Using PBE+D3(BJ) in CP2K, we calculated the band gap, mean nearest-neighbour distance and density of 19 crystals of space group P2/m, and the results are collected in the table below. Mean atomic masses come straight from the formulae rather than from the calculations.

| crystal | band gap (eV) | mean nearest-neighbour distance (Å) | mean atomic mass (u) | density (g/cm³) |
|---|---|---|---|---|
| SnPbI4 | 1.96 | 3.2221 | 139 | 5.50 |
| BiSbTe2Se | 0.00 | 3.0212 | 133 | 7.09 |
| GaCuI4 | 0.00 | 2.8267 | 107 | 5.75 |
| MgInTe2I | 0.00 | 2.8891 | 104 | 5.21 |
| Sb4Te3S3 | 0.00 | 2.7922 | 97 | 5.77 |
| MgInSe2I | 0.51 | 2.7018 | 85 | 4.87 |
| GeSnSe4 | 0.00 | 2.6415 | 85 | 5.87 |
| As4Te3S3 | 0.00 | 2.5940 | 78 | 5.48 |
| InAg7O4 | 0.22 | 2.1101 | 78 | 7.07 |
| GaCuBr4 | 0.26 | 2.5806 | 75 | 5.03 |
| MgAlSe2I | 0.95 | 2.6160 | 67 | 4.10 |
| CuSbCl4 | 0.51 | 2.5975 | 55 | 3.67 |
| GeSnS4 | 0.71 | 2.4716 | 53 | 4.23 |
| AuBiH4O4 | 2.12 | 1.2308 | 47 | 6.72 |
| NaMgHBr2 | 3.76 | 2.4736 | 42 | 3.31 |
| AlCuCl4 | 1.66 | 2.3522 | 39 | 3.11 |
| AgBiH4O4 | 0.85 | 1.2737 | 38 | 5.60 |
| CuBiH4O4 | 0.00 | 1.2362 | 34 | 5.51 |
| NaMgHCl2 | 4.33 | 2.3570 | 24 | 2.21 |

SnPbI4 has the largest mean nearest-neighbour distance in the table, 3.2221 Å, and AuBiH4O4 the smallest mean nearest-neighbour distance, 1.2308 Å. The mean atomic mass and the mean nearest-neighbour distance move together for most of these crystals, a higher mean atomic mass generally coming with a larger mean nearest-neighbour distance. One pair that breaks the pattern is AuBiH4O4 and NaMgHCl2. Although AuBiH4O4 has a higher mean atomic mass (47 u, compared with 24 u for NaMgHCl2), its mean nearest-neighbour distance is smaller (1.2308 Å, compared with 2.3570 Å). Another pair that goes against the trend is InAg7O4 and NaMgHBr2. Although InAg7O4 has a higher mean atomic mass (78 u, against 42 u for NaMgHBr2), its mean nearest-neighbour distance is smaller: 2.1101 Å as opposed to 2.4736 Å.